**Calculated electron affinity and band gap for films with (11-20) faces**

Here are 8 films with (11-20) faces together with their electron affinity and band gap. These values are calculated, not measured: the method is WC, and the program is GPAW 26.7.0. A relaxation with PBEsol provided the crystal structures for these calculations.

\begin{tabular}{lrrrr}
\hline
crystal & crystal structure & film & electron affinity (eV) & band gap (eV) \\
\hline
BaCaS2(11-20) & R-3m & 8.5 Å & 2.1 & 2.06 \\
BaPbH6(11-20) & R-3m & 7.2 Å & 4.2 & 0.48 \\
Li3AgPCl(11-20) & R3m & 3.5 Å & 2.0 & 1.30 \\
ZnSe(11-20) & wurtzite & 6.0 Å & 3.5 & 2.39 \\
GaInSb2(11-20) & P3m1 & 6.7 Å & 4.3 & 0.50 \\
Cd2AsCl(11-20) & P3m1 & 6.6 Å & 4.3 & 0.99 \\
AlGaInP3(11-20) & P3m1 & 5.9 Å & 4.9 & 0.53 \\
HgCdTe2(11-20) & R3m & 6.9 Å & 3.9 & 1.11 \\
\hline
\end{tabular}

Of all the crystals listed, AlGaInP3(11-20) has the largest electron affinity, 4.9 eV, while Li3AgPCl(11-20) has the smallest, 2.0 eV. As a rule, a larger electron affinity tends to come with a smaller band gap in this table, though not in every case. Compare ZnSe(11-20) and Li3AgPCl(11-20). ZnSe(11-20) has the larger electron affinity, 3.5 eV against 2.0 eV. But its band gap, 2.39 eV, is larger than the 1.30 eV of Li3AgPCl(11-20).